### Calculated densities of states near the Fermi level of crystals that contain tellurium

Using VASP 6.6.1, I obtained the densities of states near the Fermi level of 16 crystals that contain tellurium at the MS2 level. These calculated values are listed in the table. For the geometries, I used structures relaxed beforehand with a different method, rev-vdW-DF2. I obtained the mean atomic mass from the chemical formula alone, not from the calculations.

| crystal | structure | DOS within 0.2 eV of the Fermi level (states/eV per atom) | mean atomic mass (u) |
|---|---|---|---|
| ZrWTe3Se | P3m1 | 0.29 | 123 |
| TaReTeSe3 | P3m1 | 0.84 | 122 |
| NbReTe4 | P-6m2 | 0.80 | 132 |
| GaGe2SbTe5 | P3m1 | 0.28 | 108 |
| GaGe2BiTe5 | R3m | 0.31 | 118 |
| PtWTe4 | P2/m | 0.59 | 148 |
| TaWTeSe3 | P3m1 | 0.60 | 122 |
| Ga2Pb2Te5 | P-3m1 | 0.38 | 132 |
| TaNbTe4 | P-6m2 | 0.95 | 131 |
| GaInGe2Te5 | R3m | 0.28 | 108 |
| HgSnTeS | Amm2 | 0.27 | 120 |
| ZrTaTeSe3 | P3m1 | 0.60 | 106 |
| GaPbTe | R-3m | 0.52 | 135 |
| InPbTe | R-3m | 0.20 | 150 |
| CdSnTeS | Amm2 | 0.18 | 98 |
| TaMoTeSe3 | P3m1 | 0.59 | 107 |

The density of states near the Fermi level ranges from 0.18 states/eV per atom for CdSnTeS to 0.95 states/eV per atom for TaNbTe4. Across this set, the density of states near the Fermi level does not follow the mean atomic mass in any clear way. Of the crystals in the table, 5 contain tantalum. Their density of states near the Fermi level averages 0.72 states/eV per atom, against 0.37 states/eV per atom for all others. Although the mean atomic mass is almost equal for ZrWTe3Se (123 u) and TaReTeSe3 (122 u), the density of states near the Fermi level is 0.29 states/eV per atom for the former and 0.84 states/eV per atom for the latter.